### Table of minimum direct gap and effective electron mass for crystals of three elements

Consider 9 crystals of three elements. For each of them, minimum direct gap and effective electron mass were calculated with LDA, using SIESTA 5.4.2, and the results are collected in the table. All geometries come from an earlier relaxation with PBEsol.

\begin{tabular}{lrr}
\hline
crystal & minimum direct gap (eV) & electron mass (mₑ) \\
\hline
Ge2TeS (Cm) & 0.5 & 0.179 \\
K5AgSe3 (P-62m) & 1.0 & 0.232 \\
Al2HgS4 (spinel) & 1.5 & 0.143 \\
Ge5SnN8 (Pm) & 1.6 & 0.225 \\
Sc3In5N8 (P-4) & 1.6 & 0.339 \\
Ga2TeS2 (I4\_1md) & 2.0 & 0.371 \\
SnSiO4 (I-4m2) & 2.5 & 0.324 \\
MgSc2O4 (R3m) & 3.2 & 0.807 \\
CaHfO3 (P4mm) & 3.9 & 0.593 \\
\hline
\end{tabular}

The minimum direct gap ranges from 0.5 eV for Ge2TeS up to 3.9 eV for CaHfO3. Next, set effective electron mass against minimum direct gap. On the whole, the crystals with a larger effective electron mass are those with a larger minimum direct gap. Ge2TeS runs against this trend. Its effective electron mass is larger than that of Al2HgS4 (0.179 mₑ against 0.143 mₑ), yet its minimum direct gap is smaller (0.5 eV against 1.5 eV).